The table below lists longitudinal speed of sound, formation energy and estimated Vickers hardness for 12 crystals of space group Cm that contain arsenic. All values were calculated with MACE-MPA-0 in MACE 0.3.16.

```
crystal         longitudinal speed of sound (km/s)  formation energy (eV/atom)  estimated Vickers hardness (GPa)
B4SbAsP2                                     7.314                     −0.0005                              10.2
GaIn5As5N                                    3.975                     −0.1403                               3.4
GaIn4Sb4As                                   3.561                     −0.1423                               2.9
Al2GaIn3Sb4As2                               3.973                     −0.1885                               3.4
In5As4P                                      4.071                     −0.2447                               3.4
AlIn6As7                                     4.051                     −0.2704                               3.3
GaInAs2                                      4.111                     −0.2779                               3.7
Ga4SbAsP2                                    4.744                     −0.3006                               4.9
Al2Ga4Sb2AsP3                                5.236                     −0.3359                               5.3
Al2Ga2InAs2P3                                5.703                     −0.4267                               5.7
Al4SbAsP2                                    6.179                     −0.4351                               5.1
Al5As4P                                      6.329                     −0.5127                               5.5
```

Crystals with a higher estimated Vickers hardness mostly have a higher longitudinal speed of sound as well. It is a tendency, not a strict rule. Al2GaIn3Sb4As2 is one case that doesn't fit. Its estimated Vickers hardness of 3.4 GPa is higher than the 3.3 GPa of AlIn6As7. Its longitudinal speed of sound of 3.973 km/s is lower than the 4.051 km/s of AlIn6As7. In the series B4SbAsP2 10.2 GPa, Al4SbAsP2 5.1 GPa, Ga4SbAsP2 4.9 GPa, one element moves down its group. Each step lowers the estimated Vickers hardness. Split the table by whether the crystals contain indium. The 7 that do average 3.7 GPa in estimated Vickers hardness, the others 6.2 GPa.